# Calculated net spin moments per atom of crystals that contain germanium

The table below lists the net spin moments per atom of 8 crystals that contain germanium, which I calculated with PBEsol in PySCF 2.15.1. I have included the mean atomic mass, but it was not calculated in the same sense as the other columns. It comes from the formula alone.

| crystal | structure | mean atomic mass (u) | net moment per atom (μB) |
|---|---|---|---|
| Co5Si3Ge2 | P4/mmm | 52 | 0.284 |
| Mn3Ge | P6_3/mmc | 59 | 1.185 |
| Fe3Ge | Cu3Au type | 60 | 1.610 |
| EuGeN2 | P3m1 | 63 | 1.697 |
| EuIn2SiGe | P4mm | 96 | 1.398 |
| EuIn2Ge2 | P4mm | 105 | 1.398 |
| GdAgGe | P-62m | 113 | 2.355 |
| EuGeSb2 | P3m1 | 117 | 1.950 |

At one end of the range in net spin moment per atom stands GdAgGe with 2.355 μB, at the other Co5Si3Ge2 with 0.284 μB. If I compare two crystals from the table, the one with the higher mean atomic mass more often than not has the larger net spin moment per atom. I would point to EuIn2Ge2 and EuGeN2 as a case that goes against this. Although EuIn2Ge2 has the higher mean atomic mass (105 u, compared with 63 u), its net spin moment per atom (1.398 μB) is smaller than that of EuGeN2 (1.697 μB).